# The c-axis Drude plasma energy, basal-plane product of resistivity and mean free path and mean nearest-neighbour distance of crystals that contain silicon

For this report I calculated the c-axis Drude plasma energy, basal-plane product of resistivity and mean free path and mean nearest-neighbour distance of 7 crystals that contain silicon, using r2SCAN in the unnamed plane-wave code, and the results are gathered in the table below. The mean atomic mass in the table is not a calculated result, as it follows directly from the chemical formula.

| crystal | structure | c-axis Drude plasma energy (eV) | basal-plane product of resistivity and mean free path (×10⁻¹⁶ Ω m²) | mean nearest-neighbour distance (Å) | mean atomic mass (u) |
|---|---|---|---|---|---|
| AlCo2Si2 | P-3m1 | 3.863 | 12.0 | 2.27 | 40.2 |
| YSi2 | I4/mmm | 5.702 | 17.1 | 2.42 | 48.4 |
| TiVSi | P4/nmm | 2.755 | 9.2 | 2.47 | 42.3 |
| Ru3MoSi2 | P4/mmm | 3.396 | 8.1 | 2.52 | 75.9 |
| TaRu3Si2 | P4/mmm | 2.968 | 6.8 | 2.54 | 90.1 |
| MoSiGe | P4/nmm | 2.423 | 69.2 | 2.59 | 65.6 |
| BaSi2 | R-3m | 2.074 | 50.3 | 2.79 | 64.5 |

There is a general tendency for the mean nearest-neighbour distance to be smaller where the c-axis Drude plasma energy is higher. One exception concerns YSi2 and AlCo2Si2. The c-axis Drude plasma energy is higher for YSi2 (5.702 eV) than for AlCo2Si2 (3.863 eV), while the mean nearest-neighbour distance of YSi2, at 2.42 Å, is larger than that of AlCo2Si2, at 2.27 Å. The mean nearest-neighbour distance is largest for BaSi2, at 2.79 Å, and smallest for AlCo2Si2, at 2.27 Å.